Listed here are the density of states near the Fermi level, degree of spin polarisation near the Fermi level and maximum atomic spin moment of 15 crystals that contain nitrogen, as obtained from PBE calculations run in SIESTA. We took the crystal structures from an earlier relaxation with PBEsol. The mean atomic mass column needs no calculation, since it follows from the formula alone. It should be remembered that not all of these crystals need be makeable. The calculations do not decide this, and some exist only on paper.

| crystal | structure | mean atomic mass (u) | DOS within 0.2 eV of the Fermi level (states/eV per atom) | degree of spin polarisation (%) | max. spin moment of an atom (μB) |
|---|---|---|---|---|---|
| GaCo6PdN2 | P4/mmm | 55.78 | 1.05 | 58.9 | 1.422 |
| Mn3NiN | P4/mmm | 47.50 | 0.86 | 55.5 | 3.404 |
| TiVCN | P3m1 | 31.21 | 0.76 | 17.2 | 0.367 |
| VFe2N3 | P3m1 | 34.11 | 0.66 | 29.0 | 0.608 |
| Ti4Fe2CN | P-3m1 | 41.15 | 0.59 | 7.7 | 1.158 |
| Zr2VCN2 | I4mm | 45.57 | 0.59 | 47.5 | 1.082 |
| Sc2NiGeN4 | P-6m2 | 34.66 | 0.58 | 52.6 | 0.265 |
| ZrHfVN3 | Imm2 | 60.45 | 0.41 | 21.3 | 1.388 |
| Hf3VN4 | Pm-3m | 80.31 | 0.39 | 25.2 | 1.723 |
| Ta2CrN3 | P-6 | 75.99 | 0.35 | 71.3 | 1.459 |
| VNF | Cmmm | 27.98 | 0.34 | 98.8 | 1.424 |
| HfNbCrN3 | P3m1 | 60.90 | 0.34 | 6.5 | 2.286 |
| ZrCrN2 | P-3m1 | 42.81 | 0.34 | 46.7 | 2.251 |
| TiCrN2 | P4/mmm | 31.97 | 0.33 | 11.1 | 2.312 |
| HfCr2N3 | I4/mmm | 54.08 | 0.32 | 26.8 | 2.608 |

For this set of crystals, the degree of spin polarisation near the Fermi level and the density of states near the Fermi level appear to vary independently of each other. Of the crystals in the table, VNF has the highest degree of spin polarisation near the Fermi level (98.8 %) and HfNbCrN3 the lowest (6.5 %).